This entry records the volume per atom and formation energy of 19 crystals that contain aluminium. The values came from LAK calculations run in VASP. The mean atomic mass was added from the formula and did not come from the calculations.

```
crystal	mean atomic mass (u)	volume per atom (Å³)	formation energy (eV/atom)
Al3Cu2 (P-3m1)	42	14.90	-0.1455
Al3InSbAs3 (Ima2)	68	26.75	-0.4306
AlGa3Bi2P2 (Amm2)	90	26.97	-0.1722
Li8Al3GaRh4 (P-43m)	39	13.61	-0.4917
Al2AsP (P-3m1)	40	17.08	-0.2379
La2YAlO6 (P4/mmm)	49	13.73	-3.4420
NbAlCo2 (Heusler)	59	13.66	-0.4216
LaAlO3 (R-3c)	43	11.14	-3.6662
NbAlO4 (I-4m2)	31	11.83	-2.9842
La2ScAlO6 (P4/mmm)	45	12.43	-3.6742
TiTa2AlC2 (P6_3/mmc)	77	13.20	-0.7522
AlAu2 (I4/mmm)	140	17.20	-0.1728
Al2GaInN4 (Cm)	37	12.17	-0.9283
Al2InN3 (P3m1)	35	12.30	-0.9852
Zr2AlB6 (R-3m)	30	9.92	-0.6252
Nb3Al (Pm-3n)	76	18.10	-0.2558
HfAlPd2 (I4/mmm)	105	16.92	-0.7255
Al2Pd (P-62m)	53	15.32	-0.4951
NbAl5 (P6_322)	38	16.20	-0.2424
```

- A larger volume per atom tended to go with a higher formation energy in this table.
- One case ran the other way: Al3InSbAs3, with the larger volume per atom (26.75 Å³ against 14.90 Å³ for Al3Cu2), had a formation energy of -0.4306 eV/atom, lower than the -0.1455 eV/atom of Al3Cu2.
- The volume per atom was largest for AlGa3Bi2P2 (26.97 Å³) and smallest for Zr2AlB6 (9.92 Å³).

Not all of these crystals have necessarily been made. Some exist only on paper, and the calculations did not decide the question.